**Calculated values of minimum direct gap and volume per atom for crystals of space group Amm2**

We calculated the minimum direct gap and volume per atom of 8 crystals of space group Amm2 with vdW-DF as implemented in SIESTA 5.4.2, and the values are collected in the table. The mean atomic mass column was determined from the composition alone and did not depend on the calculations.

| crystal | minimum direct gap (eV) | mean atomic mass (u) | volume per atom (Å³) |
|---|---|---|---|
| Zr2HfTiSe8 | 0.7 | 87 | 28.988 |
| Hf2SnPbO6 | 2.6 | 78 | 15.023 |
| ScTaPb2O6 | 2.9 | 74 | 14.669 |
| SrHf2SnO6 | 3.5 | 66 | 14.826 |
| ScNbPb2O6 | 2.8 | 65 | 14.858 |
| CaHf2SnO6 | 3.4 | 61 | 14.700 |
| Zr2HfTiO8 | 2.8 | 45 | 11.618 |
| AlB5N6 | 3.2 | 14 | 10.453 |

The volume per atom ranged from 10.453 Å³ for AlB5N6 to 28.988 Å³ for Zr2HfTiSe8. The volume per atom tended to be larger where the mean atomic mass was higher, with some exceptions. Compared with ScNbPb2O6, ScTaPb2O6 had a higher mean atomic mass (74 u against 65 u) but a smaller volume per atom (14.669 Å³ against 14.858 Å³), contrary to the trend.